Table of change in volume per atom and distance to the site's neighbours for point defects in crystals that contain sulfur

This table gives calculated values of the change in volume per atom and distance to the site's neighbours for 17 point defects in crystals that contain sulfur, obtained with SevenNet-0 in SevenNet 0.13.0.

\begin{tabular}{lrrrr}
\hline
crystal & crystal structure & defect & change in volume (\%) & mean distance to neighbours (Å) \\
\hline
NiS2 & Pa-3 & 25\% Sn & 10.06 & 2.76 \\
Cd3Hg3SeS5 & P3m1 & 20\% Bi & 4.76 & 2.93 \\
CdS & wurtzite & Sb-doped, cell of 36 atoms & 2.04 & 2.77 \\
ScAlGaInS6 & R3 & Sn-doped, cell of 40 atoms & 1.69 & 2.58 \\
ScS & rock salt & 6.25\% Se & 1.06 & 2.72 \\
CoSbS & Pmn2\_1 & Bi-doped, cell of 24 atoms & 1.02 & 2.64 \\
Mg8Se5S3 & R3m & 11.1\% As & 0.97 & 2.60 \\
Co2NiS4 & spinel & 6.25\% As & 0.92 & 2.37 \\
Pb4Te2SeS & Fmmm & 12.5\% Cl & 0.62 & 3.30 \\
Ga2CS & Cm & Zn-doped, +3.6\% biaxial strain in the (10-10) plane, cell of 32 atoms & 0.27 & 2.16 \\
MgPbSeS & R3m & 14.3\% Cl & 0.20 & 3.05 \\
ReTeS & F-43m & 12.5\% As & 0.07 & 2.48 \\
ZnS & zinc blende & Pt-doped, cell of 32 atoms & 0.02 & 2.35 \\
CrCuS2 & R3m & 14.3\% Co, +3\% biaxial strain in the (0001) plane & -1.04 & 2.39 \\
In2CuS4 & spinel & Ge-doped, cell of 28 atoms & -1.73 & 2.46 \\
ZnHgS2 & P3m1 & 25\% Ga & -2.47 & 2.35 \\
CdZnS2 & P3m1 & 12.5\% N & -4.68 & 2.12 \\
\hline
\end{tabular}

Crystals with a larger distance to the site's neighbours tend to have a larger change in volume per atom. The tendency does not hold for MgPbSeS with 14.3% Cl and Sn-doped ScAlGaInS6. The distance to the site's neighbours of MgPbSeS with 14.3% Cl, 3.05 Å, is larger than that of Sn-doped ScAlGaInS6, 2.58 Å, but its change in volume per atom, 0.20 %, is smaller than the 1.69 % of Sn-doped ScAlGaInS6. NiS2 with 25% Sn has the largest change in volume per atom in the table (10.06 %). The smallest change in volume per atom is found for CdZnS2 with 12.5% N (-4.68 %). With distances to the site's neighbours of 2.76 Å and 2.72 Å, NiS2 with 25% Sn and ScS with 6.25% Se are almost equal in distance to the site's neighbours. Their changes in volume per atom, 10.06 % and 1.06 %, are not.